Defect formation energy and density of states near the Fermi level of carbon interstitials in crystals that contain carbon

For 6 carbon interstitials in crystals that contain carbon, the table gives defect formation energy and density of states near the Fermi level as calculated with PBE in VASP.

| crystal | crystal structure | defect | defect formation energy (eV) | DOS within 0.4 eV of the Fermi level (states/eV per atom) |
|---|---|---|---|---|
| NbC | rock salt | C interstitial, cell of 33 atoms | 6.0 | 0.35 |
| Si6Ge5C | P3m1 | C interstitial, cell of 37 atoms | 3.5 | 0.12 |
| Ta2NbC3 | I4/mmm | C interstitial, cell of 31 atoms | 5.2 | 0.33 |
| Si7C | P-43m | C interstitial, cell of 33 atoms | 0.1 | 0.12 |
| Ge7C | P-43m | C interstitial, cell of 33 atoms | 2.2 | 0.22 |
| TaSiC2 | P3m1 | C interstitial, cell of 37 atoms | 2.1 | 0.31 |

The defect formation energy and the density of states near the Fermi level tend to rise together: a crystal whose defect formation energy is higher usually has a higher density of states near the Fermi level. Against the trend, the density of states near the Fermi level of the C interstitial in Si6Ge5C (0.12 states/eV per atom) is lower than that of the C interstitial in TaSiC2 (0.31 states/eV per atom), even though the defect formation energy of the C interstitial in Si6Ge5C is higher, 3.5 eV against 2.1 eV. The C interstitial in NbC shows the highest defect formation energy here (6.0 eV), the C interstitial in Si7C the lowest (0.1 eV).